Table of formation energy and volume per atom for a set of crystals that contain tin

For this screening we calculated the formation energy and volume per atom of 9 crystals that contain tin using PBE+D3 as implemented in GPAW, and the results are collected in the table.

| crystal | structure | formation energy (eV/atom) | volume per atom (Å³) |
|---|---|---|---|
| SnS2 | I-42d | −0.4185 | 27.5 |
| NaSn2 | I4/mmm | −0.0953 | 27.1 |
| SnS2 | P6_3mc | −0.4979 | 23.3 |
| AuSn | NiAs type | −0.1405 | 22.9 |
| SnS2 | P6_3/mmc | −0.2147 | 22.7 |
| Li2SnPb | P4/mmm | −0.3269 | 20.7 |
| SnC | P3m1 | 0.7324 | 16.1 |
| SnC | NiAs type | 1.3806 | 14.0 |
| ZnSnN2 | R3m | 0.0799 | 13.8 |

The formation energy spans from −0.4979 eV/atom for SnS2 (P6_3mc) up to 1.3806 eV/atom for SnC (NiAs type). As a rule, though not without exceptions, a crystal with a higher formation energy in this table has a smaller volume per atom. An exception to this trend shows up with NaSn2 and Li2SnPb. Although NaSn2 has the higher formation energy of the two (−0.0953 eV/atom against −0.3269 eV/atom), its volume per atom is larger, at 27.1 Å³ against 20.7 Å³.